**Calculated Poisson's ratio, minimum optical phonon frequency and Debye temperature of crystals of space group Cm that contain selenium**

Listed here are the Poisson's ratio, minimum optical phonon frequency and Debye temperature of 9 crystals of space group Cm that contain selenium, as obtained from Stillinger-Weber calculations run in LAMMPS.

| crystal | Poisson's ratio | min. optical phonon at Γ (cm⁻¹) | elastic Debye temperature (K) |
|---|---|---|---|
| Hg4TeSe2S | 0.3442 | 43.4 | 163.11 |
| ZnCd6Te6Se | 0.2981 | 47.8 | 199.26 |
| ZnHgSe2 | 0.3302 | 51.2 | 204.12 |
| Cd4TeSe2S | 0.2625 | 67.2 | 247.58 |
| Zn2Cd2TeSe3 | 0.2932 | 65.8 | 252.24 |
| Cd2HgSeS2 | 0.2736 | 79.8 | 256.91 |
| Zn4TeSe2S | 0.3154 | 78.8 | 297.70 |
| Cd5SeS4 | 0.2296 | 88.3 | 313.35 |
| Zn2Cd2SeS3 | 0.2758 | 88.6 | 321.90 |

On the whole, a higher Debye temperature goes together with a higher minimum optical phonon frequency in this table. The tendency does not hold for Zn2Cd2TeSe3 and Cd4TeSe2S. With 252.24 K against 247.58 K, Zn2Cd2TeSe3 has the higher Debye temperature, but with 65.8 cm⁻¹ against 67.2 cm⁻¹, its minimum optical phonon frequency is lower. Averaged over the 6 crystals that contain sulfur, the minimum optical phonon frequency is 74.3 cm⁻¹. The remaining crystals give a mean of 54.9 cm⁻¹. Going down a group in the series Zn4TeSe2S 78.8 cm⁻¹, Cd4TeSe2S 67.2 cm⁻¹, Hg4TeSe2S 43.4 cm⁻¹, the minimum optical phonon frequency decreases at every step.